The table below gives elastic constant C33 and minimum optical phonon frequency for 8 crystals of four elements. All values were obtained from PET-OMat-S calculations carried out in UPET 0.3.1.

| crystal | structure | C33 (GPa) | min. optical phonon at Γ (cm⁻¹) |
|---|---|---|---|
| ZnHgPbSe3 | P3m1 | 58.9 | 10.68 |
| Cd5HgTeSe5 | P3m1 | 71.3 | 18.48 |
| RbScCuN2 | P-4m2 | 74.9 | 47.73 |
| Li2MnCoP2 | P-4m2 | 105.5 | 221.52 |
| Sr2MnCrO6 | P4/mmm | 211.0 | 108.55 |
| Fe5Co6NiPt2 | P4mm | 215.6 | 47.97 |
| Al4Ni3Cu2Pt | P3m1 | 263.3 | 72.56 |
| TiNi6Si3Ge3 | P-6m2 | 343.4 | −91.58 |

Within this table, the minimum optical phonon frequency and the elastic constant C33 show no clear relation. Among these crystals, Li2MnCoP2 has the highest minimum optical phonon frequency, 221.52 cm⁻¹, and TiNi6Si3Ge3 the lowest, −91.58 cm⁻¹. For RbScCuN2 and Fe5Co6NiPt2, the minimum optical phonon frequency is nearly the same, 47.73 cm⁻¹ and 47.97 cm⁻¹, whereas the elastic constant C33 differs clearly, 74.9 GPa compared with 215.6 GPa. The table reports imaginary phonon frequencies as negative values. Any such value implies that the structure is unstable in its present form.